Using UPET with PET-OMat-S+D3(BJ), the layer spacing, energy above the bulk and mean nearest-neighbour distance were calculated for each of 18 sheets that contain molybdenum, and the table records the results.

```
crystal,form,layer spacing (Å),energy above the bulk (J/m²),mean nearest-neighbour distance (Å)
WMoO4,2 layers,5.056,0.4,2.05
W2Mo2Te3S5,2 layers,6.848,0.5,2.48
MoS2,2 layers,6.106,0.5,2.40
Mo3SeS5,2 layers,6.155,0.5,2.41
WMoS4,2 layers,6.143,0.5,2.40
W2MoSeS5,2 layers,6.197,0.5,2.42
WMoSe2S2,3 layers,6.309,0.5,2.44
W3MoSe2S6,2 layers,6.220,0.5,2.43
W3MoSeS7,2 layers,6.195,0.5,2.41
W2MoSe2S4,2 layers,6.249,0.6,2.43
Mo2TeS3,2 layers,6.430,0.6,2.45
MoSe2,2 layers,6.363,0.6,2.53
Mo2Se3S,2 layers,6.276,0.6,2.46
WMo2Se6,2 layers,6.387,0.6,2.53
MoSeS,4 layers,6.205,0.6,2.44
Mo2TeSe3,2 layers,6.569,0.6,2.56
MoTeSe,5 layers,6.652,0.6,2.60
WMoTe4,3 layers,6.878,0.6,2.72
```

On the whole, the layer spacing was larger where the mean nearest-neighbour distance was larger. One exception was MoSe2. Its mean nearest-neighbour distance of 2.53 Å was larger than the 2.45 Å of Mo2TeS3, but its layer spacing of 6.363 Å was smaller than the 6.430 Å of Mo2TeS3.